**Table of densities of states near the Fermi level for crystals of space group R3m**

Listed here are 6 crystals of space group R3m with their densities of states near the Fermi level. These are calculated values, obtained with PBEsol in GPAW, not measurements. The crystal structures were relaxed beforehand with LDA, a different method from the one used for the values here. Unlike the other columns, the mean atomic mass was not calculated but simply taken from the formula.

| crystal | DOS within 0.2 eV of the Fermi level (states/eV per atom) | mean atomic mass (u) |
|---|---|---|
| SiGe2C | 0.1 | 46.34 |
| MnZnTe2 | 0.3 | 93.88 |
| Co3Au3Sn2 | 0.8 | 125.64 |
| Hg2AsCl | 0.2 | 127.89 |
| SnPbSb2 | 0.5 | 142.36 |
| Hg2AsI | 0.1 | 150.75 |

Co3Au3Sn2 and Hg2AsCl have nearly the same mean atomic mass (125.64 u and 127.89 u), but clearly different densities of states near the Fermi level: 0.8 states/eV per atom and 0.2 states/eV per atom. The density of states near the Fermi level does not follow the mean atomic mass in any clear way across the crystals listed.